# Calculated work function and density of states near the Fermi level for films with (11-20) faces

The table lists the work function and density of states near the Fermi level of 13 films with (11-20) faces. I calculated all values with r2SCAN in VASP. For the structures, I used the result of a relaxation with PBE done before these runs.

<table>
<tr><th>crystal</th><th>crystal structure</th><th>film</th><th>work function (eV)</th><th>DOS within 0.2 eV of the Fermi level (states/eV per atom)</th></tr>
<tr><td>VP(11-20)</td><td>NiAs type</td><td>11.0 Å</td><td>4.5</td><td>0.9</td></tr>
<tr><td>AgW2(11-20)</td><td>CdI2 type</td><td>9.3 Å</td><td>4.9</td><td>0.8</td></tr>
<tr><td>CoCu(11-20)</td><td>R-3m</td><td>7.5 Å</td><td>4.4</td><td>0.6</td></tr>
<tr><td>Hf4N3(11-20)</td><td>R3m</td><td>4.8 Å</td><td>3.5</td><td>0.6</td></tr>
<tr><td>TaAl(11-20)</td><td>WC type</td><td>8.8 Å</td><td>3.8</td><td>0.6</td></tr>
<tr><td>TaNbN2(11-20)</td><td>P-6m2</td><td>5.9 Å</td><td>4.3</td><td>0.6</td></tr>
<tr><td>HfMoCN(11-20)</td><td>P3m1</td><td>6.0 Å</td><td>4.0</td><td>0.6</td></tr>
<tr><td>Nb2MoCN2(11-20)</td><td>P-6m2</td><td>7.4 Å</td><td>4.2</td><td>0.6</td></tr>
<tr><td>VWCN(11-20)</td><td>R3m</td><td>7.6 Å</td><td>4.2</td><td>0.6</td></tr>
<tr><td>CuAuSnBi(11-20)</td><td>P3m1</td><td>6.7 Å</td><td>4.5</td><td>0.5</td></tr>
<tr><td>Hf2Ti2CN3(11-20)</td><td>R-3m</td><td>7.8 Å</td><td>3.3</td><td>0.4</td></tr>
<tr><td>Ge3C(11-20)</td><td>R3m</td><td>5.5 Å</td><td>4.8</td><td>0.4</td></tr>
<tr><td>Al2CuAg(11-20)</td><td>R3m</td><td>7.2 Å</td><td>4.3</td><td>0.3</td></tr>
</table>

The work function is largest for AgW2(11-20) (4.9 eV) and smallest for Hf2Ti2CN3(11-20) (3.3 eV). In this table, the work function and the density of states near the Fermi level show no clear relation. The 3 crystals that contain hafnium have a mean work function of 3.6 eV, the others a mean of 4.4 eV.